The minimum direct gap and surface energy of 6 films that contain chlorine were calculated with r2SCAN by means of the unnamed code. The values are reported in the table below.

| crystal | crystal structure | film | minimum direct gap (eV) | surface energy (J/m²) |
|---|---|---|---|---|
| LiCuBrCl(11-20) | P3m1 | 5.8 Å | 2.889 | 0.11 |
| CaClF(11-20) | P6_3/mmc | 3.9 Å | 6.164 | 0.43 |
| Na3Ag2Cl5(010) | Immm | 8.3 Å | 2.762 | 0.21 |
| LiAgCl2(10-10) | R-3m | 6.4 Å | 1.786 | 0.34 |
| K2Na3Cl5(100) | I4/mmm | 4.2 Å | 5.335 | 0.26 |
| GaCl2(001) | Pnna | 14.2 Å | 4.351 | 0.05 |

The highest surface energy in the table is found for CaClF(11-20) (0.43 J/m²), and the lowest surface energy for GaCl2(001) (0.05 J/m²). Within this set of crystals, the surface energy shows no evident dependence on the minimum direct gap.